### Worked example on crystals that contain selenium: density and volume per atom

The table below listed the density and volume per atom of 12 crystals that contain selenium, all calculated with HSE06 in the unnamed plane-wave code.

```
crystal,density (g/cm³),volume per atom (Å³)
NbSe (NiAs type),8.208,17.386
HfGeSe4 (I4_1/a),6.955,22.561
ZnCu2PbSe4 (I-4),6.161,24.107
AlWSe2S2 (Cmmm),5.832,20.541
Ba2Fe2Se2Br2O (I4/mmm),5.564,23.878
Sn4Se7S (R3m),5.495,26.685
GaCdSbSe (R3m),5.485,28.976
AlWSeS3 (Amm2),5.409,19.749
Zn6SeS5 (C2/m),5.201,16.804
Ge2Se3S (Fmm2),5.150,22.262
ZnAl4As4Se (R3m),3.988,22.985
Ca5SeS4 (C2/m),2.852,23.734
```

- The volume per atom was largest for GaCdSbSe and smallest for Zn6SeS5, with values of 28.976 Å³ and 16.804 Å³.
- We found no clear connection between density and volume per atom among these crystals.
- We used the relation that density equals the mean atomic mass over the volume per atom. For masses in u and volumes in Å³, the result was multiplied by 1.6605 to obtain g/cm³.
- With a density of 5.485 g/cm³, GaCdSbSe was close to AlWSeS3 at 5.409 g/cm³. Their volumes per atom, however, were clearly apart, at 28.976 Å³ and 19.749 Å³.